# Computed band gap and formation energy of crystals that contain sulfur

The table lists the band gap and formation energy of 7 crystals that contain sulfur, calculated at the PBE level with Quantum ESPRESSO. Unlike the other columns, the mean atomic mass is determined by the formula alone and not by the calculations. With PBE, calculated band gaps typically fall below those obtained experimentally.

| crystal | mean atomic mass (u) | band gap (eV) | formation energy (eV/atom) |
|---|---|---|---|
| IrSO (Cmmm) | 80 | 0.00 | -0.3804 |
| Zn4CdSe4S (R3m) | 72 | 0.73 | -0.6815 |
| Ni3Se2S (P3m1) | 61 | 0.00 | -0.2185 |
| Zn4SeS3 (P3m1) | 55 | 1.46 | -0.7769 |
| Mg8Te3SeS4 (P3m1) | 49 | 1.69 | -1.1535 |
| Mg3Se2S (P-6m2) | 44 | 1.78 | -1.2180 |
| Fe2SO (R-3m) | 40 | 0.00 | -0.4706 |

Crystals with a larger band gap tend to have a lower formation energy.